### Computed shear modulus, density and elastic constant C11 for crystals that contain zinc

I computed the shear modulus, density and elastic constant C11 for 11 crystals that contain zinc with PBEsol, using VASP 6.6.1, and collect the results in the following table.

```
crystal     structure  shear modulus (GPa)  density (g/cm³)  C11 (GPa)
K4ZnAsP           R3m                  8.5             2.26         32
Zn4CdS5           R3m                 29.1             4.37        113
Zn4SeS3         P-43m                 33.3             4.53        103
ZnAg2SnS4       I-42m                 18.9             4.93         77
ZnCd3SeS3         R3m                 19.8             4.98         94
MgZn4O5         I-4m2                 40.6             5.13        216
MgZn2Se3        P-3m1                 40.5             5.71        130
ZnCd2Te2Se      I-4m2                 17.2             5.75         75
ZrZnO3            R3c                 69.1             5.85        289
ZnIn2O4        spinel                 60.0             6.69        212
HfZn2O4        spinel                 47.4             7.67        208
```

I find the highest density for HfZn2O4 (7.67 g/cm³) and the lowest for K4ZnAsP (2.26 g/cm³). Crystals with a higher shear modulus mostly have a higher density as well. The tendency does not hold for Zn4SeS3 and ZnCd2Te2Se: although the shear modulus of Zn4SeS3 (33.3 GPa) is higher than that of ZnCd2Te2Se (17.2 GPa), the density of Zn4SeS3 (4.53 g/cm³) is lower than that of ZnCd2Te2Se (5.75 g/cm³). Comparing Zn4CdS5 with ZnAg2SnS4 gives another exception: although Zn4CdS5 has the higher shear modulus, 29.1 GPa against 18.9 GPa, its density (4.37 g/cm³) is lower than that of ZnAg2SnS4 (4.93 g/cm³).